**Notes on crystals that contain nitrogen: band gap and effective hole mass**

Calculations with RPBE in VASP give the band gap and effective hole mass of 14 crystals that contain nitrogen. The table collects the results. The crystal structures had been relaxed beforehand with PBEsol. The mean atomic mass in the table was not computed. It is fixed by the chemical formula.

| crystal | structure | band gap (eV) | hole mass (mₑ) | mean atomic mass (u) |
|---|---|---|---|---|
| MgSiN2 | Pna2_1 | 4.2 | 1.429 | 20.10 |
| YSc2Al2N5 | R-3m | 0.5 | 0.446 | 30.28 |
| Sc5GaN6 | C2/m | 0.4 | 0.431 | 31.55 |
| NaTiCuN2 | P-4m2 | 1.2 | 1.583 | 32.48 |
| Ge2SiN4 | P2_1/m | 3.0 | 1.520 | 32.77 |
| Sc5InN6 | C2/m | 0.7 | 0.524 | 35.30 |
| KTiCuN2 | P-4m2 | 1.2 | 1.615 | 35.70 |
| YAlN2 | P3m1 | 2.1 | 1.778 | 35.98 |
| YSc2Ga2N5 | R-3m | 1.0 | 0.641 | 38.83 |
| Sc3In2N5 | Immm | 1.1 | 0.546 | 43.45 |
| Y6ScGaN8 | C2/m | 0.4 | 0.424 | 47.51 |
| YSc2In2N5 | R-3m | 1.4 | 0.429 | 47.85 |
| Y2ScAlIn4N8 | P3m1 | 1.0 | 0.601 | 51.32 |
| CsTiCuN2 | P-4m2 | 0.6 | 1.367 | 54.47 |

On the whole, the effective hole mass is larger where the band gap is larger. This is a tendency, not a law. Compare YSc2In2N5 and CsTiCuN2. The band gap of YSc2In2N5 is larger, at 1.4 eV against 0.6 eV. Yet its effective hole mass is smaller: 0.429 mₑ against 1.367 mₑ. In the series YSc2Al2N5 0.446 mₑ, YSc2Ga2N5 0.641 mₑ, YSc2In2N5 0.429 mₑ, one element is replaced by the next one down its group. The effective hole mass neither rises nor falls all the way.

Band gaps calculated with RPBE are usually smaller than measured ones.